## Computed substitution energy and change in volume per atom across palladium-doped crystals

We calculate substitution energy and change in volume per atom for 8 palladium-doped crystals with PET-OMat-S, using UPET 0.3.1, and list them below.

| crystal | crystal structure | defect | substitution energy (eV) | change in volume (%) |
|---|---|---|---|---|
| Li4RhH4 | I4/m | Pd-doped, cell of 36 atoms | 0.426 | 0.15 |
| Ni3Pt | Cu3Au type | Pd-doped, cell of 32 atoms | 0.361 | −0.11 |
| Ru | fcc | Pd-doped, cell of 27 atoms | 0.222 | 0.35 |
| AlNiCuRu | F-43m | Pd-doped, cell of 32 atoms | 0.098 | 1.38 |
| GaCuTe2 | R3m | Pd-doped, cell of 28 atoms | 0.014 | 0.72 |
| TaNbRu6 | P4/mmm | Pd-doped, cell of 32 atoms | −0.388 | 0.18 |
| Ta | bcc | Pd-doped, cell of 32 atoms | −0.742 | −0.51 |
| Cu2Sb | P4/nmm | Pd-doped, cell of 24 atoms | −0.783 | 0.75 |

The substitution energy and the change in volume per atom show no clear relation here. The substitution energy ranges from −0.783 eV for Pd-doped Cu2Sb to 0.426 eV for Pd-doped Li4RhH4. The energies describe neutral defects, with atoms exchanged against the pure elements.